## Calculated maximum shift of a host atom, gap between filled and empty levels, outward shift of the neighbours and defect formation energy of oxygen vacancies

Using PBE in the unnamed code, I worked out the maximum shift of a host atom, gap between filled and empty levels, outward shift of the neighbours and defect formation energy for 9 oxygen vacancies, and these calculated values make up the table below.

```
crystal    crystal structure                                     defect  max. shift of a host atom (Å)  gap between filled and empty levels (eV)  mean outward shift of neighbours (Å)  defect formation energy (eV)
CsInWMoO8               P3m1  O vacancy (site 4 of 4), cell of 35 atoms                            0.9                                      2.47                                -0.491                           4.1
LaAgO2              P6_3/mmc                O vacancy, cell of 31 atoms                            0.4                                      1.66                                -0.395                           4.2
SiO2                    Imma  O vacancy (site 1 of 3), cell of 35 atoms                            0.4                                      5.19                                -0.352                           5.2
BaSnP2O8                C2/m  O vacancy (site 2 of 3), cell of 35 atoms                            0.3                                      3.16                                -0.256                           3.7
Ga3InO6                   Cm  O vacancy (site 2 of 6), cell of 29 atoms                            0.2                                      1.95                                -0.192                           3.9
Zn3CdO4                   Cm  O vacancy (site 5 of 8), cell of 31 atoms                            0.3                                      0.48                                -0.145                           3.7
ZnCd3O4                P-43m                O vacancy, cell of 31 atoms                            0.4                                      1.05                                -0.098                           2.3
MgCo2O4               spinel                O vacancy, cell of 27 atoms                            0.1                                      0.72                                -0.073                           3.6
SiGeSn2O8               Cmm2  O vacancy (site 3 of 4), cell of 23 atoms                            0.3                                      1.26                                -0.045                           3.4
```

The gap between filled and empty levels ranges from 0.48 eV for the O vacancy in Zn3CdO4 up to 5.19 eV for the O vacancy in SiO2. The data suggest that the gap between filled and empty levels tends to decrease as the outward shift of the neighbours increases, even if not every crystal follows this. One exception concerns the O vacancy in SiGeSn2O8 and the O vacancy in Zn3CdO4. The outward shift of the neighbours is larger for the O vacancy in SiGeSn2O8 (-0.045 Å) than for the O vacancy in Zn3CdO4 (-0.145 Å), while the gap between filled and empty levels of the O vacancy in SiGeSn2O8, at 1.26 eV, is larger than that of the O vacancy in Zn3CdO4, at 0.48 eV. In these results the defects are neutral, and the energies correspond to atoms being exchanged with the pure elements.